The table below lists the volume per atom and formation energy of 10 crystals that contain arsenic, all calculated with rev-vdW-DF2 in VASP.

| crystal | structure | volume per atom (Å³) | formation energy (eV/atom) |
|---|---|---|---|
| GaInAsCl | P3m1 | 27.405 | −0.25 |
| Sb2AsTeSe | C2/m | 28.080 | −0.10 |
| WAsF | P-6m2 | 15.800 | −0.39 |
| ScGe2AsO5 | P3m1 | 14.615 | −1.61 |
| B3AsN2 | C2/m | 9.886 | −0.50 |
| Si2SbAsTe5 | P3m1 | 27.755 | 0.04 |
| Sn2AsI | Pmc2_1 | 31.692 | −0.18 |
| GePbAs2 | R3m | 30.765 | 0.14 |
| Ga3In2As2N3 | R3m | 17.137 | −0.15 |
| As2PH5O10 | P-1 | 9.742 | −1.28 |

The highest formation energy in the table belongs to GePbAs2 (0.14 eV/atom), and the lowest to ScGe2AsO5 (−1.61 eV/atom). In general, the volume per atom rises with the formation energy, though not in every case. One departure concerns Si2SbAsTe5 and Sn2AsI. The formation energy is 0.04 eV/atom for Si2SbAsTe5 and −0.18 eV/atom for Sn2AsI, while the volume per atom is 27.755 Å³ and 31.692 Å³ respectively, so the volume per atom of Si2SbAsTe5 is smaller despite the higher formation energy. Not every crystal considered here is necessarily one that can be made, and calculations of this kind do not settle the question. Some exist only on paper.